The table below collects the calculated elastic constant C12 and lattice parameter a of 10 crystals with the zinc-blende structure, obtained with MACE-MPA-0 in MACE.

```
crystal	C12 (GPa)	a (Å)
TaGe	74	5.7852
ZrC	152	5.0738
GaAs	51	5.7391
ScN	125	4.9024
MgSe	42	6.0065
InN	94	5.0618
GaGe	38	5.7939
CuO	135	4.5273
InBi	28	6.7941
ZnSe	47	5.7483
```

Where the elastic constant C12 is higher, the lattice parameter a is usually smaller. One exception is ZrC: its elastic constant C12 is higher than that of ScN (152 GPa against 125 GPa), yet its lattice parameter a, 5.0738 Å, is larger than that of ScN, 4.9024 Å. At the top of the range in elastic constant C12 stands ZrC with 152 GPa, while InBi, with 28 GPa, sits at the bottom.